VASP 6.6.1 was used with r2SCAN to calculate the mean nearest-neighbour distance, band gap, electron affinity and ionisation energy of the 13 films that contain potassium tabulated below.

| crystal | crystal structure | film | mean nearest-neighbour distance (Å) | band gap (eV) | electron affinity (eV) | ionisation energy (eV) |
|---|---|---|---|---|---|---|
| K2O(110) | antifluorite | 6.7 Å | 2.6822 | 1.305 | 1.3 | 2.6 |
| KIO3(11-20) | R3m | 6.2 Å | 1.9874 | 3.938 | 2.5 | 6.5 |
| KHgSe(001) | C2/m | 21.7 Å | 2.9421 | 1.014 | 2.4 | 3.4 |
| K2S(111) | antifluorite | 4.3 Å | 3.2081 | 2.359 | 0.9 | 3.2 |
| KNO3(11-20) | R3m | 11.0 Å | 1.5593 | 3.509 | 2.9 | 6.4 |
| KSb2(010) | C2/m | 8.4 Å | 3.0499 | 0.452 | 3.5 | 4.0 |
| KTlO(010) | C2/m | 7.2 Å | 2.3912 | 1.720 | 2.1 | 3.8 |
| KBiS2(11-20) | R-3m | 6.2 Å | 2.8614 | 0.993 | 3.3 | 4.3 |
| K2Zn6O7(100) | P4_2/mnm | 10.8 Å | 2.0154 | 1.568 | 3.6 | 5.2 |
| K2S3(100) | Cmc2_1 | 14.3 Å | 2.5059 | 1.671 | 3.2 | 4.9 |
| KCdSb(100) | P4/nmm | 19.2 Å | 3.1253 | 0.514 | 2.8 | 3.3 |
| KAsF6(11-20) | R-3 | 7.4 Å | 1.8677 | 6.503 | 3.6 | 10.1 |
| KSn2AsBr2(11-20) | P-6m2 | 4.2 Å | 2.8722 | 1.461 | 3.1 | 4.6 |

- There is a broad tendency for a larger band gap to go with a smaller mean nearest-neighbour distance.
- K2S(111) and K2O(110) go against this tendency. The band gap of K2S(111) is larger (2.359 eV compared with 1.305 eV), but its mean nearest-neighbour distance, at 3.2081 Å, is larger than the 2.6822 Å of K2O(110).
- KAsF6(11-20) has the largest band gap of all entries, at 6.503 eV. At the other end is KSb2(010), with 0.452 eV.